The maximum atomic spin moment, formation energy and volume per atom given below for 16 crystals that contain boron come from calculations with PBE in VASP. The mean atomic mass needs no calculation, as it follows from the formula alone.

```
crystal               max. spin moment of an atom (μB)  formation energy (eV/atom)  mean atomic mass (u)  volume per atom (Å³)
Hf9Mn4B (P6_3/mmc)                                0.93                      -0.169                 131.2                  17.4
Hf4Fe2B (Fd-3m)                                   1.46                      -0.205                 119.5                  16.7
V3Ag3B (Fd-3m)                                    0.00                       0.251                  69.6                  15.1
Ta4Mn2B (Fd-3m)                                   0.61                      -0.232                 120.6                  14.7
LuMn2SiB (Cmcm)                                   1.09                      -0.414                  64.7                  13.7
V3Ru2MoB (Fd-3m)                                  0.00                      -0.065                  66.0                  13.4
Cd3Ni2Ru2B2 (P4/mmm)                              0.00                       0.036                  75.4                  13.3
Mn5Zn5B2 (C2)                                     3.34                       0.288                  51.9                  12.5
Ni2Cu3Pd5B2 (F-43m)                               0.23                      -0.119                  71.8                  12.3
Zn5Fe6CuB3 (Cmcm)                                 1.99                      -0.060                  50.5                  11.1
MnCrIr2B2 (Amm2)                                  3.52                      -0.311                  85.5                  11.0
Ta4VFe5B5 (Pmmn)                                  1.50                      -0.579                  73.9                  10.8
Mn3AlB2 (P6_3/mmc)                                1.96                      -0.163                  35.6                  10.6
Fe4CoB2As (I4/mcm)                                1.66                      -0.228                  47.4                  10.0
FeCo2NiB2 (Cm)                                    2.07                      -0.240                  42.3                   8.8
VCoB3 (Cmcm)                                      0.00                      -0.620                  28.5                   7.8
```

At one end of the range sits Hf9Mn4B, whose volume per atom is 17.4 Å³, and at the other end sits VCoB3, with 7.8 Å³. On the whole, crystals with a larger volume per atom also tend to have a higher mean atomic mass, although the trend is not without exceptions. A counterexample is LuMn2SiB, whose volume per atom (13.7 Å³) is larger than that of MnCrIr2B2 (11.0 Å³) but whose mean atomic mass (64.7 u) is lower than the value for MnCrIr2B2 (85.5 u). Mn5Zn5B2 and Ta4VFe5B5 also go against the tendency: Mn5Zn5B2 has the larger volume per atom (12.5 Å³ against 10.8 Å³), yet its mean atomic mass is lower than that of Ta4VFe5B5 (51.9 u against 73.9 u). The mean volume per atom is 8.9 Å³ among the 3 crystals that contain cobalt and 13.3 Å³ among those that do not.